## Calculated formation energy, volume per atom and maximum zone-centre phonon frequency without LO shift of crystals that contain strontium

The table below lists the formation energy, volume per atom and maximum zone-centre phonon frequency without LO shift of 10 crystals that contain strontium, as calculated with SevenNet-l3i5 in SevenNet 0.13.0.

```
crystal              formation energy (eV/atom)  volume per atom (Å³)  max. phonon at Γ, no LO shift (cm⁻¹)
SrHfI2 (P-3m1)                          −0.5503                 29.54                                 143.7
BaSrTi2S6 (P-6m2)                       −1.6183                 22.82                                 388.6
Sr2TeSeO6 (Pm)                          −1.9194                 16.60                                 751.4
NaSr2AuO4 (P4/mmm)                      −1.7891                 15.48                                 595.5
Sr3Zr2HfO9 (P4/mmm)                     −3.2477                 14.59                                 749.1
Sr2ZrSnO6 (Pmm2)                        −2.6927                 14.38                                 741.8
BaSrTa2O6 (Fm-3m)                       −2.8620                 13.78                                 698.7
SrHfTiSnO6 (Pmm2)                       −2.8158                 13.77                                 738.5
Sr2HfTiO6 (Pmm2)                        −3.2454                 13.40                                 741.0
SrCaTa2O6 (Imm2)                        −2.8398                 12.98                                 679.5
```

SrHfI2 stands at the upper end of the range, with a volume per atom of 29.54 Å³, and SrCaTa2O6 at the lower end, with 12.98 Å³. The formation energy and the volume per atom rise together in most cases, though not in every pair of crystals. SrHfTiSnO6 departs from this tendency. Its formation energy is higher than that of Sr3Zr2HfO9 (−2.8158 eV/atom against −3.2477 eV/atom), yet its volume per atom is smaller (13.77 Å³ against 14.59 Å³).